### Table of mean nearest-neighbour distance and work function: films with (11-20) faces that contain carbon

This entry records mean nearest-neighbour distance and work function for 11 films with (11-20) faces that contain carbon. None of the values are measured: each comes from a PBEsol calculation in VASP 6.6.1.

| crystal | crystal structure | film | mean nearest-neighbour distance (Å) | work function (eV) |
|---|---|---|---|---|
| Zr2SnC(11-20) | P6_3/mmc | 5.0 Å | 2.382 | 3.339 |
| GePb2C(11-20) | R3m | 8.2 Å | 2.264 | 4.021 |
| Si7C(11-20) | R3m | 5.5 Å | 2.167 | 5.011 |
| TaC(11-20) | – | 8 Å, Ta at the surface | 2.138 | 4.048 |
| TiTaC2(11-20) | R-3m | 4.6 Å | 2.129 | 4.058 |
| HfWCN(11-20) | P3m1 | 8.9 Å | 2.108 | 4.220 |
| TiNb3CN3(11-20) | R3m | 4.6 Å | 2.084 | 3.896 |
| NbVC2(11-20) | P-6m2 | 7.6 Å | 1.954 | 3.902 |
| ZrSiC2(11-20) | R3m | 4.9 Å | 1.929 | 3.647 |
| TaSiC2(11-20) | P6_3mc | 6.4 Å | 1.886 | 4.022 |
| SiC2(11-20) | P-3m1 | 7.3 Å | 1.595 | 4.888 |

In this table there is no clear relation between work function and mean nearest-neighbour distance. Taking only the 4 crystals that contain silicon gives a mean work function of 4.392 eV. The rest of the table gives 3.926 eV. The work function is largest for Si7C(11-20) (5.011 eV) and smallest for Zr2SnC(11-20) (3.339 eV).